So what's in the table: 8 sheets that contain magnesium, with energy above the bulk and layer spacing for each, worked out using SevenNet-0+D3(BJ) in SevenNet.

```
crystal       form  energy above the bulk (J/m²)  layer spacing (Å)
MgAl2S4   2 layers                         0.293              12.23
Mg4H2O5   2 layers                         0.578              11.99
Mg2H2O3   2 layers                         0.406               7.38
MgGeBr6   2 layers                         0.154               6.37
Mg2Br3Cl  2 layers                         0.170               6.30
MgZnCl4   2 layers                         0.184               5.92
MgAl2H8   2 layers                         0.386               5.49
MgH2O2    3 layers                         0.511               4.71
```

Sorting by layer spacing doesn't put energy above the bulk in any recognisable order here. The range of energy above the bulk runs from 0.154 J/m² for MgGeBr6 up to 0.578 J/m² for Mg4H2O5.